### Table of Fermi velocity and density for crystals that contain selenium

The Fermi velocity and density given here for 6 crystals that contain selenium were calculated, with LDA as the method and GPAW 26.7.0 as the code.

```
crystal            mean Fermi velocity (×10⁵ m/s)  density (g/cm³)
NaTiSe2 (R-3m)                                2.9            4.877
GaSe (I4/mmm)                                 4.8            6.366
Cd2TeSe (R-3m)                                5.2            7.575
LaSe (rock salt)                              6.9            6.770
ZnSe2 (CdI2 type)                             7.1            6.586
GePbSeC (P3m1)                                8.2            8.102
```

GePbSeC has the highest density in the table, 8.102 g/cm³, and NaTiSe2 the lowest, 4.877 g/cm³. In most cases, the crystal with the higher density also has the higher Fermi velocity. An example that does not fit is Cd2TeSe, whose density (7.575 g/cm³) is higher than that of ZnSe2 (6.586 g/cm³), although its Fermi velocity (5.2 ×10⁵ m/s) is lower than that of ZnSe2 (7.1 ×10⁵ m/s).